This table presents the band gap, electron affinity and ionisation energy of 12 films that contain titanium. The values were computed with HSE06 using VASP 6.6.1. All calculations start from geometries that had been relaxed with PBEsol.

<table>
<tr><th>crystal</th><th>crystal structure</th><th>film</th><th>band gap (eV)</th><th>electron affinity (eV)</th><th>ionisation energy (eV)</th></tr>
<tr><td>CsRbTiF6(11-20)</td><td>P3m1</td><td>6.0 Å</td><td>7.2</td><td>2.057</td><td>9.223</td></tr>
<tr><td>HfTiO4(110)</td><td>I4_1md</td><td>4.7 Å</td><td>5.5</td><td>3.421</td><td>8.937</td></tr>
<tr><td>TiGeO4(001)</td><td>I4_1/a</td><td>5.1 Å</td><td>4.5</td><td>4.136</td><td>8.614</td></tr>
<tr><td>CaTiO3(001)</td><td>Pnma</td><td>10.7 Å</td><td>4.3</td><td>2.863</td><td>7.175</td></tr>
<tr><td>TiGe2O6(001)</td><td>C2</td><td>5.8 Å</td><td>4.2</td><td>4.087</td><td>8.287</td></tr>
<tr><td>TiO2(110)</td><td>rutile</td><td>13.0 Å</td><td>3.6</td><td>4.789</td><td>8.421</td></tr>
<tr><td>TiSiN2O(010)</td><td>Cc</td><td>5.8 Å</td><td>3.1</td><td>2.930</td><td>6.069</td></tr>
<tr><td>TiSiO4(100)</td><td>Cmmm</td><td>12.5 Å</td><td>2.8</td><td>5.936</td><td>8.709</td></tr>
<tr><td>TiSi3C4(11-20)</td><td>P3m1</td><td>6.3 Å</td><td>1.9</td><td>3.598</td><td>5.476</td></tr>
<tr><td>Ti3Sn3Se2S10(110)</td><td>–</td><td>8 Å, Se at the surface</td><td>1.3</td><td>5.226</td><td>6.550</td></tr>
<tr><td>HfTiTeO3(001)</td><td>–</td><td>7 Å, Te at the surface</td><td>1.1</td><td>4.265</td><td>5.370</td></tr>
<tr><td>TiC(110)</td><td>zinc blende</td><td>14.9 Å</td><td>0.8</td><td>3.100</td><td>3.915</td></tr>
</table>

As a rule, those crystals whose ionisation energy is higher also have a band gap that is larger. Not every pair follows the trend. TiSiO4(100), whose ionisation energy is higher than that of CaTiO3(001) (8.709 eV versus 7.175 eV), has a band gap of 2.8 eV, which is smaller than the 4.3 eV found for CaTiO3(001). Of all the entries, CsRbTiF6(11-20) shows the largest band gap (7.2 eV) and TiC(110) the smallest (0.8 eV).